The table below lists the density of states near the Fermi level, surface energy and mean nearest-neighbour distance of 9 films with (311) faces, calculated with PBEsol in the unnamed code.

| crystal | crystal structure | film | DOS within 0.2 eV of the Fermi level (states/eV per atom) | surface energy (J/m²) | mean nearest-neighbour distance (Å) |
|---|---|---|---|---|---|
| Rh(311) | fcc | 6.8 Å | 1.678 | 2.9 | 2.5766 |
| Ni3Si(311) | Cu3Au type | 7.3 Å | 0.935 | 2.7 | 2.3230 |
| AlNi3(311) | Cu3Au type | 6.4 Å | 1.067 | 2.7 | 2.3977 |
| GaFe3(311) | Cu3Au type | 4.3 Å | 0.840 | 2.4 | 2.3819 |
| Ni3Ge(311) | Cu3Au type | 4.3 Å | 1.104 | 2.2 | 2.3358 |
| Cu(311) | fcc | 10.8 Å | 0.293 | 1.9 | 2.4670 |
| Al2Pt(311) | antifluorite | 14.2 Å | 0.434 | 1.9 | 2.5049 |
| InPt3(311) | Cu3Au type | 3.6 Å | 0.813 | 1.7 | 2.6380 |
| CuAu3(311) | Cu3Au type | 4.8 Å | 0.290 | 1.2 | 2.5799 |

Across the table, the surface energy is usually higher where the density of states near the Fermi level is higher. The tendency does not hold for Ni3Ge(311) and Ni3Si(311): Ni3Ge(311) has the higher density of states near the Fermi level of the two, 1.104 states/eV per atom against 0.935 states/eV per atom, but its surface energy, 2.2 J/m², is lower than that of Ni3Si(311), 2.7 J/m².